Computed surface energy, ionisation energy and minimum direct gap, films with (11-20) faces

The table below gives calculated surface energy, ionisation energy and minimum direct gap for 19 films with (11-20) faces, obtained with PBE as implemented in CP2K.

| crystal | crystal structure | film | surface energy (J/m²) | ionisation energy (eV) | minimum direct gap (eV) |
|---|---|---|---|---|---|
| K2BrCl(11-20) | R-3m | 4.6 Å | 0.207 | 5.88 | 4.205 |
| ScAlO3(11-20) | R3c | 10.2 Å | 1.480 | 6.65 | 3.862 |
| LaYO3(11-20) | P3m1 | 7.6 Å | 1.029 | 4.13 | 3.126 |
| NaCaLaI6(11-20) | P312 | 7.9 Å | 0.144 | 6.36 | 2.893 |
| LaLuO3(11-20) | P3m1 | 5.6 Å | 1.112 | 3.97 | 2.882 |
| LiGaSe2(11-20) | R3m | 4.1 Å | 0.170 | 6.26 | 2.605 |
| LaCuO2(11-20) | R-3m | 3.9 Å | 0.606 | 4.40 | 2.578 |
| BaHgO2(11-20) | R-3m | 6.3 Å | 0.384 | 3.91 | 2.187 |
| CuScO2(11-20) | P6_3/mmc | 6.5 Å | 0.925 | 4.45 | 2.179 |
| Ba2SO(11-20) | P3m1 | 9.2 Å | 0.191 | 3.75 | 2.128 |
| KYS2(11-20) | R-3m | 10.1 Å | 0.695 | 4.45 | 2.018 |
| Zn2Cd2HgS5(11-20) | R3m | 6.1 Å | 0.323 | 5.81 | 1.699 |
| ZnCdTe2(11-20) | R3m | 6.8 Å | 0.217 | 5.24 | 1.606 |
| AlInSbAs(11-20) | R3m | 4.4 Å | 0.310 | 5.28 | 1.540 |
| Cd5Te4Se(11-20) | R3m | 9.2 Å | 0.192 | 5.34 | 1.351 |
| HfSiC2(11-20) | R3m | 9.9 Å | 1.498 | 3.59 | 0.914 |
| AlB2AsP2(11-20) | P3m1 | 7.0 Å | 0.870 | 5.48 | 0.865 |
| AlGa2In2As5(11-20) | R3m | 6.3 Å | 0.526 | 5.08 | 0.661 |
| ZnGeN2(11-20) | R3m | 9.7 Å | 1.087 | 5.40 | 0.301 |

Of the crystals listed, ZnGeN2(11-20) has the smallest minimum direct gap (0.301 eV) and K2BrCl(11-20) the largest (4.205 eV). Sorting by minimum direct gap does not bring the values of ionisation energy into any recognisable order. Taking only the 3 crystals that contain arsenic, the mean minimum direct gap comes to 1.022 eV. The other crystals give a mean of 2.283 eV. NaCaLaI6(11-20) and LaLuO3(11-20) have nearly the same minimum direct gap (2.893 eV and 2.882 eV) but clearly different values of ionisation energy (6.36 eV and 3.97 eV).